For 6 crystals of two elements the calculated effective electron mass and minimum direct gap are given below. The calculations used PBEsol+D3 and were run in PySCF. The structures used here come from earlier relaxations with PBEsol. The mean atomic mass is not a calculated result. It follows directly from the formula.

| crystal | structure | electron mass (mₑ) | minimum direct gap (eV) | mean atomic mass (u) |
|---|---|---|---|---|
| GaN | wurtzite | 0.163 | 1.8 | 41.87 |
| CdTe | zinc blende | 0.050 | 0.6 | 120.00 |
| CsBr | CsCl type | 0.286 | 4.5 | 106.41 |
| AlN | wurtzite | 0.302 | 4.1 | 20.49 |
| CaS | rock salt | 0.375 | 3.1 | 36.07 |
| BaCl2 | fluorite | 0.377 | 5.6 | 69.41 |

On the whole, the effective electron mass rises with the minimum direct gap: where the minimum direct gap is larger, the effective electron mass is mostly larger too. Compare CsBr and CaS: minimum direct gap 4.5 eV and 3.1 eV, effective electron mass 0.286 mₑ and 0.375 mₑ. Here the crystal with the larger minimum direct gap has the smaller effective electron mass, against the trend. The effective electron mass is largest for BaCl2, with 0.377 mₑ, and smallest for CdTe, with 0.050 mₑ.